## Maximum atomic spin moment and gap between filled and empty levels of lead-doped crystals

The maximum atomic spin moment and gap between filled and empty levels shown here were calculated for 7 lead-doped crystals with VASP 6.6.1 at the mBJ level. Structure relaxation had been done beforehand with PBEsol.

| crystal | crystal structure | defect | max. spin moment of an atom (μB) | gap between filled and empty levels (eV) |
|---|---|---|---|---|
| NaF | rock salt | Pb-doped, cell of 32 atoms | 0.40 | 0.00 |
| AlGa2InO6 | R3 | Pb-doped, cell of 40 atoms | 0.29 | 0.60 |
| Sc2AlGaO6 | R3 | Pb-doped, cell of 40 atoms | 0.29 | 0.78 |
| K3BiO3 | P2_13 | Pb-doped, cell of 28 atoms | 0.26 | 1.72 |
| ScAlBi2O6 | R-3 | Pb-doped, cell of 40 atoms | 0.21 | 0.67 |
| GaInP2 | R3m | Pb-doped, cell of 28 atoms | 0.17 | 0.10 |
| Al2AsP | R3m | Pb-doped, −1.2% biaxial strain in the (0001) plane, cell of 28 atoms | 0.12 | 0.15 |

The gap between filled and empty levels ranges from 0.00 eV for Pb-doped NaF to 1.72 eV for Pb-doped K3BiO3. Knowing the maximum atomic spin moment of a crystal in this table says little about its gap between filled and empty levels. Crystals that contain oxygen, 4 in number, average 0.94 eV in gap between filled and empty levels, compared with 0.08 eV for the rest.